**Density, volume per atom, formation energy and band gap of crystals of three elements from calculation**

For 9 crystals of three elements, the density, volume per atom, formation energy and band gap given below were calculated with r2SCAN+D3(BJ)-ATM using the unnamed code.

| crystal | structure | density (g/cm³) | volume per atom (Å³) | formation energy (eV/atom) | band gap (eV) |
|---|---|---|---|---|---|
| Ti3WO8 | Immm | 5.930 | 10.627 | -3.00 | 0.00 |
| Lu2Ti2O7 | Fd-3m | 7.455 | 11.293 | -3.64 | 3.08 |
| GaIn3O6 | R32 | 7.125 | 11.890 | -1.88 | 1.97 |
| RbTaO3 | R3m | 7.929 | 13.170 | -2.87 | 2.87 |
| Bi2SeO6 | Ccce | 7.925 | 13.805 | -1.13 | 2.74 |
| W2MoGe6 | C222 | 11.129 | 14.911 | 0.09 | 0.00 |
| ReMoS4 | Pm | 6.321 | 17.968 | -0.75 | 0.00 |
| Hg3SeS2 | Cm | 7.680 | 26.843 | -0.25 | 0.00 |
| Ba3Sn2Te7 | I4/mmm | 5.699 | 37.458 | -1.01 | 0.00 |

Among these crystals, Ti3WO8 has the smallest volume per atom, 10.627 Å³, while that of Ba3Sn2Te7 is largest, 37.458 Å³. Crystals with a higher formation energy mostly have a larger volume per atom as well. W2MoGe6 and Ba3Sn2Te7 go against this tendency: W2MoGe6 has the higher formation energy (0.09 eV/atom against -1.01 eV/atom), yet its volume per atom, 14.911 Å³, is smaller than that of Ba3Sn2Te7, 37.458 Å³. Of the crystals listed, 5 contain oxygen. Their mean volume per atom is 12.157 Å³, compared with 24.295 Å³ for the others.